**Computed electron affinity, minimum direct gap and ionisation energy of films with (110) faces**

The table lists 16 films with (110) faces together with their electron affinity, minimum direct gap and ionisation energy. All values were calculated with LDA in SIESTA. These results rest on structures relaxed with r2SCAN, which is another method than the one used here.

| crystal | crystal structure | film | electron affinity (eV) | minimum direct gap (eV) | ionisation energy (eV) |
|---|---|---|---|---|---|
| ScNiSb(110) | half-Heusler | 8.5 Å | 3.7 | 0.16 | 3.84 |
| Sr2SeS(110) | P4/mmm | 9.3 Å | 1.8 | 2.51 | 4.32 |
| NaLiSiH6(110) | F-43m | 10.0 Å | 3.2 | 1.53 | 4.72 |
| Ge3C2(110) | Imm2 | 11.4 Å | 4.6 | 0.27 | 4.78 |
| Pb2TeSe(110) | P4mm | 12.7 Å | 4.0 | 0.82 | 4.85 |
| Mg2SeS(110) | P4/mmm | 8.0 Å | 3.5 | 2.13 | 5.58 |
| Ga2SeS(110) | Pmn2_1 | 10.4 Å | 4.3 | 1.43 | 5.67 |
| IrO2(110) | I4_1/amd | 5.5 Å | 5.7 | 0.18 | 5.81 |
| LiGe2N3(110) | Cmc2_1 | 14.3 Å | 3.3 | 2.63 | 5.88 |
| GaN(110) | zinc blende | 11.1 Å | 4.3 | 1.65 | 5.94 |
| Ge2N2O(110) | Cmc2_1 | 4.9 Å | 4.8 | 2.18 | 6.75 |
| TaRhO4(110) | I4_1md | 7.1 Å | 6.5 | 0.29 | 6.75 |
| BN(110) | zinc blende | 11.5 Å | 4.6 | 2.79 | 6.98 |
| CaBrCl(110) | P2/m | 7.1 Å | 2.5 | 4.51 | 7.02 |
| ZrTiO4(110) | C2/m | 3.7 Å | 3.8 | 3.73 | 7.54 |
| SnSiO4(110) | C222_1 | 10.2 Å | 6.1 | 2.66 | 8.60 |

For most crystals here, the ionisation energy and the minimum direct gap change in the same direction. A higher ionisation energy usually comes with a larger minimum direct gap. Not every pair fits. Compare TaRhO4(110) (ionisation energy 6.75 eV, minimum direct gap 0.29 eV) with Sr2SeS(110) (ionisation energy 4.32 eV, minimum direct gap 2.51 eV). The ionisation energy is higher for TaRhO4(110), and yet the minimum direct gap is smaller. Compare IrO2(110) with LiGe2N3(110). With an ionisation energy of 5.81 eV and 5.88 eV, the two are close. With a minimum direct gap of 0.18 eV and 2.63 eV, they are not.